### Calculated values of surface energy, density of states near the Fermi level and work function for films with (001) faces

Listed below are the surface energy, density of states near the Fermi level and work function of 7 films with (001) faces, each computed at the PBEsol level with ABINIT 10.8.3.

| crystal | crystal structure | film | surface energy (J/m²) | DOS within 0.2 eV of the Fermi level (states/eV per atom) | work function (eV) |
|---|---|---|---|---|---|
| ZrAg(001) | P4/nmm | 6.5 Å | 2.6 | 2.1 | 4.0 |
| TaC(001) | rock salt | 4.4 Å | 2.0 | 0.4 | 3.4 |
| ZrC(001) | rock salt | 7.0 Å | 1.8 | 0.2 | 3.9 |
| VS(001) | Pnma | 5.7 Å | 1.2 | 0.9 | 4.5 |
| Al(001) | fcc | 6.0 Å | 1.1 | 0.4 | 4.4 |
| Ag(001) | fcc | 8.1 Å | 1.1 | 0.3 | 4.3 |
| CeTe(001) | rock salt | 12.5 Å | 0.5 | 3.8 | 3.1 |

Of the crystals in the table, ZrAg(001) had the highest surface energy (2.6 J/m²) and CeTe(001) the lowest surface energy (0.5 J/m²). The data gave no indication that the density of states near the Fermi level and the surface energy were related.